## Elastic constant C13, elastic constant C33 and elastic constant C12 of crystals of space group P4/mmm

Let's look at 9 crystals of space group P4/mmm. We use UPET with PET-OMat-S to calculate their elastic constant C13, elastic constant C33 and elastic constant C12, and the table sums them up.

```
crystal    C13 (GPa)  C33 (GPa)  C12 (GPa)
ZrTi2VN4       120.8        462        209
AlGa4Co5       150.3        216        153
Zn4Ni5Sn       119.9        182        148
ZrAlC2         101.5        304         91
Mn2CdSi         98.6        122         68
FePd           111.3        229         32
LaGa5Fe         49.0        130         24
SrCaLi2H6        9.4        111         12
K2LiFeH6        14.8         49          9
```

When the elastic constant C13 goes up, the elastic constant C12 mostly goes up with it. Take AlGa4Co5 and ZrTi2VN4. The elastic constant C13 of AlGa4Co5 is higher, 150.3 GPa against 120.8 GPa, but its elastic constant C12, 153 GPa, is lower than that of ZrTi2VN4, 209 GPa. AlGa4Co5 has the highest elastic constant C13 in the table, 150.3 GPa, and SrCaLi2H6 has the lowest, 9.4 GPa.